Gathered in the table are 10 gallium vacancies, together with their defect formation energy and density of states near the Fermi level as calculated with VASP using PBEsol.

| crystal | crystal structure | defect | defect formation energy (eV) | DOS within 0.4 eV of the Fermi level (states/eV per atom) |
|---|---|---|---|---|
| Li3Ga2 | R-3m | Ga vacancy, cell of 34 atoms | 1.39 | 0.2 |
| NaGa4 | I4/mmm | Ga vacancy (4-fold site), cell of 24 atoms | 1.05 | 0.3 |
| SrAl2Ga2 | Imm2 | Ga vacancy (5-fold site), cell of 24 atoms | 1.29 | 0.3 |
| Li3Ga2Ag3 | P-6m2 | Ga vacancy (site 1 of 2), cell of 23 atoms | 0.81 | 0.3 |
| Al7Ga | Cmmm | Ga vacancy, cell of 31 atoms | 0.62 | 0.4 |
| GaP | rock salt | Ga vacancy, cell of 31 atoms | 1.72 | 0.5 |
| TiGa3 | I4/mmm | Ga vacancy (site 2 of 2), cell of 35 atoms | 1.26 | 0.5 |
| LaMgGa | P-62m | Ga vacancy (next to 6 La and 3 Mg), cell of 26 atoms | 2.32 | 0.7 |
| LaGa2 | P6/mmm | Ga vacancy, cell of 23 atoms | 2.11 | 0.7 |
| Ti2AlGa | Cmmm | Ga vacancy, +0.75% biaxial strain in the (100) plane, cell of 31 atoms | 2.89 | 0.9 |

Of the crystals in the table, the Ga vacancy in Ti2AlGa has the highest density of states near the Fermi level, at 0.9 states/eV per atom, while the Ga vacancy in Li3Ga2 has the lowest, at 0.2 states/eV per atom. Taken together, the entries show the density of states near the Fermi level growing with the defect formation energy in most cases, so that a higher defect formation energy mostly goes with a higher density of states near the Fermi level. One departure from the trend concerns the Ga vacancy in Li3Ga2 and the Ga vacancy in Al7Ga. Although the defect formation energy of the Ga vacancy in Li3Ga2 is higher, at 1.39 eV compared with 0.62 eV, its density of states near the Fermi level is lower, 0.2 states/eV per atom against 0.4 states/eV per atom. The defects are neutral, and their energies refer to atoms exchanged with the pure elements.